The table below lists the mean nearest-neighbour distance, band gap and maximum zone-centre phonon frequency without LO shift of 15 crystals that contain lead, as calculated with PBE+D3 in CP2K. No calculation is needed for the mean atomic mass, since it follows from the formula alone.

```
crystal,structure,mean nearest-neighbour distance (Å),band gap (eV),mean atomic mass (u),"max. phonon at Γ, no LO shift (cm⁻¹)"
CsPbBr3,cubic perovskite,3.2114,1.78,116,97.4
CsPbIBr2,P4/mmm,3.2695,1.36,125,82.7
PbO,P4/nmm,2.3535,1.35,112,381.9
In2Pb2O5,Ima2,2.1976,1.19,80,595.2
GePbC2,P-4m2,2.0897,1.13,76,618.4
SiPbC2,P6_3mc,1.9794,0.95,65,877.9
Li4PbSe2I2,P4/mmm,2.6750,0.76,72,430.6
HgPbTe2,P3m1,2.9184,0.29,166,136.8
LiPb,CsCl type,3.0795,0.00,107,253.7
Al2GePbI2,P3m1,2.8647,0.00,98,256.8
GePb3C2,Imm2,2.3974,0.00,120,456.5
GePbCS,P3m1,2.3112,0.00,81,650.9
Ca3PbO,Pm-3m,2.6191,0.00,69,299.6
SiPb3,P3m1,2.8091,0.00,162,246.4
Cu2SnPbTe4,I-4,2.6900,0.00,120,190.4
```

The two properties tend to move in opposite directions: where the maximum zone-centre phonon frequency without LO shift is higher, the mean nearest-neighbour distance is usually smaller. The tendency does not hold for LiPb and Cu2SnPbTe4. Here the crystal with the higher maximum zone-centre phonon frequency without LO shift is LiPb (253.7 cm⁻¹ against 190.4 cm⁻¹), but the mean nearest-neighbour distance of LiPb (3.0795 Å) is larger than that of Cu2SnPbTe4 (2.6900 Å). The highest maximum zone-centre phonon frequency without LO shift in this set belongs to SiPbC2 (877.9 cm⁻¹), and the lowest maximum zone-centre phonon frequency without LO shift belongs to CsPbIBr2 (82.7 cm⁻¹). The 4 crystals that contain carbon have a mean maximum zone-centre phonon frequency without LO shift of 650.9 cm⁻¹, while the remaining crystals average 270.1 cm⁻¹.